**Calculated ionisation energy, minimum direct gap and electron affinity for films that contain antimony**

Calculations with PBE+D3(BJ) in GPAW gave the ionisation energy, minimum direct gap and electron affinity of the 16 films that contain antimony listed here. The crystal structures had been relaxed beforehand with PBE.

\begin{tabular}{lrrrrr}
\hline
crystal & crystal structure & film & ionisation energy (eV) & minimum direct gap (eV) & electron affinity (eV) \\
\hline
Ga3SbAsP(010) & Cm & 8.2 Å & 4.94 & 1.162 & 3.9 \\
Sb4Te3Se3(010) & C2/m & 8.3 Å & 4.79 & 1.160 & 3.7 \\
BiSbSe3(100) & Pnma & 11.6 Å & 5.12 & 1.083 & 4.2 \\
BiSb3Te3Se3(010) & Cm & 8.3 Å & 4.68 & 1.060 & 3.7 \\
Ga2SbP(100) & Pmn2\_1 & 6.2 Å & 5.22 & 0.968 & 4.5 \\
Al4SbAsP2(010) & Cm & 10.1 Å & 5.23 & 0.914 & 4.5 \\
GaInSbP(11-20) & R3m & 8.6 Å & 4.82 & 0.868 & 3.9 \\
In3Sb2P(100) & I-4m2 & 4.5 Å & 4.59 & 0.789 & 3.8 \\
AlGaBiSb(11-20) & – & 9 Å, Bi at the surface & 4.44 & 0.750 & 3.8 \\
BaCdSbF(100) & P4/nmm & 4.6 Å & 3.70 & 0.723 & 3.0 \\
In2SbAs(110) & – & 9 Å, As at the surface & 4.62 & 0.651 & 4.0 \\
LiZnSb(10-10) & P6\_3mc & 15.5 Å & 4.24 & 0.637 & 3.9 \\
Ga2InSb2P(11-20) & P3m1 & 6.5 Å & 4.80 & 0.556 & 4.3 \\
In2SbP(110) & – & 9 Å, P at the surface & 4.78 & 0.524 & 4.3 \\
Li2AgSb(100) & Cmcm & 8.1 Å & 3.39 & 0.516 & 2.9 \\
Cd2Si2SbAs3(11-20) & – & 8 Å, Sb at the surface & 4.68 & 0.440 & 4.4 \\
\hline
\end{tabular}

Crystals with a larger electron affinity tended to have a higher ionisation energy as well. Compared with Ga3SbAsP(010), Cd2Si2SbAs3(11-20) had a larger electron affinity, 4.4 eV against 3.9 eV, but a lower ionisation energy, 4.68 eV against 4.94 eV, contrary to the tendency. For the 7 crystals that contain phosphorus, the mean electron affinity came to 4.2 eV. The remaining crystals averaged 3.7 eV.